# Effective hole mass, band gap and effective electron mass of crystals of space group P3m1

The table lists the effective hole mass, band gap and effective electron mass of 8 crystals of space group P3m1, calculated with revPBE in FLEUR MaX-R8.1. The calculations start from structures already relaxed with PBE. The formula alone fixes the mean atomic mass, so it is not a calculated result. Band gaps calculated with revPBE are usually smaller than measured ones.

| crystal | hole mass (mₑ) | band gap (eV) | electron mass (mₑ) | mean atomic mass (u) |
|---|---|---|---|---|
| LiCrAsBr | 1.0 | 0.51 | 1.0 | 53.44 |
| TiSiC2 | 0.7 | 1.16 | 0.9 | 24.99 |
| LuYO3 | 0.9 | 4.27 | 0.5 | 62.37 |
| Al3As2P | 0.3 | 1.48 | 0.3 | 43.63 |
| CaGaGeH | 0.1 | 0.51 | 0.2 | 45.86 |
| Ca2CdHgS4 | 0.4 | 0.97 | 0.2 | 65.17 |
| Zn2CdHgS4 | 0.4 | 0.80 | 0.1 | 71.50 |
| Zn2TeSe | 0.2 | 0.55 | 0.1 | 84.33 |

A larger effective hole mass tends to go with a larger effective electron mass. Zn2CdHgS4 and CaGaGeH go against this tendency: Zn2CdHgS4 has the larger effective hole mass (0.4 mₑ against 0.1 mₑ), yet its effective electron mass is smaller (0.1 mₑ against 0.2 mₑ). LiCrAsBr has the largest effective hole mass in the table, 1.0 mₑ, and CaGaGeH the smallest, 0.1 mₑ.